# A table of lattice parameter a, minimum direct gap and effective electron mass for crystals of space group F-43m that contain oxygen

Using r2SCAN in VASP, we calculated the lattice parameter a, minimum direct gap and effective electron mass of 11 crystals of space group F-43m that contain oxygen, and the results are listed below.

\begin{tabular}{lrrr}
\hline
crystal & a (Å) & minimum direct gap (eV) & electron mass (mₑ) \\
\hline
NaYCo4O8 & 8.3648 & 1.73 & 1.030 \\
NaLuCo4O8 & 8.3326 & 1.68 & 0.956 \\
KBaHfNbO6 & 8.1714 & 2.88 & 0.532 \\
BaLiTiNbO6 & 7.9276 & 2.09 & 0.520 \\
KSrZrNbO6 & 8.1543 & 2.82 & 0.509 \\
K2ScBO4 & 7.8625 & 3.60 & 0.470 \\
BaSrZrSnO6 & 8.2773 & 5.07 & 0.460 \\
Sc4ZnCdO8 & 8.8960 & 3.63 & 0.410 \\
BaSrZrPbO6 & 8.4339 & 2.99 & 0.377 \\
KBaNbSnO6 & 8.1375 & 3.81 & 0.371 \\
MgZnGa4O8 & 8.3497 & 3.65 & 0.278 \\
\hline
\end{tabular}

Knowing the lattice parameter a of a crystal in this set tells you little about its effective electron mass. Of the crystals listed, 4 contain potassium. Their mean lattice parameter a is 8.0814 Å, while the others have a mean of 8.3688 Å. Despite nearly matching lattice parameter a (8.3326 Å for NaLuCo4O8, 8.3497 Å for MgZnGa4O8), the two differ clearly in effective electron mass, with 0.956 mₑ and 0.278 mₑ.